### Table of layer spacing, energy above the bulk and mean nearest-neighbour distance for sheets that contain sulfur

Calculations with r2SCAN+D3(BJ) in VASP yield the layer spacing, energy above the bulk and mean nearest-neighbour distance of 9 sheets that contain sulfur, which the table collects.

| crystal | form | layer spacing (Å) | energy above the bulk (J/m²) | mean nearest-neighbour distance (Å) |
|---|---|---|---|---|
| SiS2 | 2 layers | 5.546 | 0.308 | 2.1451 |
| ZrSnSe2S2 | 2 layers | 6.118 | 0.314 | 2.5950 |
| HfSeS | 2 layers | 6.113 | 0.336 | 2.5740 |
| SiSeS | 5 layers | 6.010 | 0.352 | 2.3668 |
| HfTiSe2S2 | 2 layers | 6.029 | 0.380 | 2.4956 |
| PdPt3S8 | 2 layers | 5.522 | 0.397 | 2.3828 |
| TiS2 | 5 layers | 6.013 | 0.420 | 2.4350 |
| Pt2Se3S | 2 layers | 5.372 | 0.455 | 2.4532 |
| PdPtTeS | 3 layers | 6.315 | 0.797 | 2.4667 |

With 2.5950 Å, ZrSnSe2S2 has the largest mean nearest-neighbour distance of all, while the mean nearest-neighbour distance of SiS2, 2.1451 Å, is the smallest in the table. As a tendency, the mean nearest-neighbour distance is larger in those crystals whose layer spacing is larger. Compare SiSeS and Pt2Se3S: the first has the larger layer spacing, 6.010 Å against 5.372 Å, but its mean nearest-neighbour distance is smaller, 2.3668 Å against 2.4532 Å.